**Crystals that contain indium and their formation energy, effective electron mass, density and mean nearest-neighbour distance**

The following table contains calculated values: the formation energy, effective electron mass, density and mean nearest-neighbour distance of 11 crystals that contain indium, obtained with HSE06 in VASP.

| crystal | structure | formation energy (eV/atom) | electron mass (mₑ) | density (g/cm³) | mean nearest-neighbour distance (Å) |
|---|---|---|---|---|---|
| InPF6 | R-3 | −2.5691 | 0.739 | 3.5 | 1.796 |
| CaIn2O4 | spinel | −2.0867 | 0.316 | 5.5 | 2.202 |
| ZnIn2SeS3 | Cm | −0.7398 | 0.193 | 4.4 | 2.414 |
| ZnIn2Se2S2 | Cmm2 | −0.7359 | 0.180 | 4.7 | 2.433 |
| ZnIn2Se3S | Cm | −0.7336 | 0.163 | 5.0 | 2.454 |
| InAgS2 | I-42d | −0.5480 | 0.164 | 4.8 | 2.501 |
| ZnIn2Se4 | P-42m | −0.7333 | 0.151 | 5.3 | 2.521 |
| In6SbAsP4 | C222 | −0.2891 | 0.056 | 5.1 | 2.593 |
| In2Ag2TeSe3 | C2 | −0.5154 | 0.093 | 5.7 | 2.649 |
| In3Ru | P4_2/mnm | −0.2942 | 0.643 | 8.3 | 2.664 |
| InCdAsTe | R3m | −0.4343 | 0.032 | 5.7 | 2.687 |

- In general, a larger effective electron mass goes together with a smaller mean nearest-neighbour distance.
- In3Ru and ZnIn2Se3S form an exception: with effective electron mass values of 0.643 mₑ and 0.163 mₑ, the mean nearest-neighbour distance of In3Ru (2.664 Å) is larger than that of ZnIn2Se3S (2.454 Å).
- The effective electron mass ranges from 0.032 mₑ for InCdAsTe to 0.739 mₑ for InPF6.

It should be kept in mind that such calculations do not establish whether every one of these crystals can be made. Some are known only on paper.